For 14 films with (10-10) faces, work function and density of states near the Fermi level as calculated with PBEsol using GPAW.

| crystal | crystal structure | film | work function (eV) | DOS within 0.2 eV of the Fermi level (states/eV per atom) |
|---|---|---|---|---|
| AuS(10-10) | wurtzite | 13.2 Å | 5.694 | 0.7 |
| AuSn(10-10) | – | 8 Å, Sn at the surface | 4.258 | 0.5 |
| NiBi(10-10) | NiAs type | 10.7 Å | 4.204 | 0.7 |
| In3Ni5Ge2(10-10) | – | 8 Å, Ge at the surface | 4.689 | 0.7 |
| Y(10-10) | hcp | 12.5 Å | 3.363 | 1.9 |
| TiWGe(10-10) | P-62m | 18.2 Å | 4.372 | 0.8 |
| Sr5Mg(10-10) | R32 | 8.1 Å | 2.632 | 1.2 |
| CuBi(10-10) | NiAs type | 15.0 Å | 4.082 | 0.3 |
| CoPt(10-10) | R-3m | 4.6 Å | 5.168 | 1.3 |
| Sc2ZnAgGe2(10-10) | – | 8 Å, Zn at the surface | 4.012 | 0.8 |
| TaN(10-10) | P-62m | 7.5 Å | 4.379 | 0.4 |
| Ta2C(10-10) | CdI2 type | 13.4 Å | 3.718 | 0.6 |
| ZrN(10-10) | – | 8 Å, Zr at the surface | 3.447 | 0.4 |
| V3AsP2(10-10) | – | 8 Å, As at the surface | 4.809 | 0.9 |

In this table, work function does not follow density of states near the Fermi level in any clear way.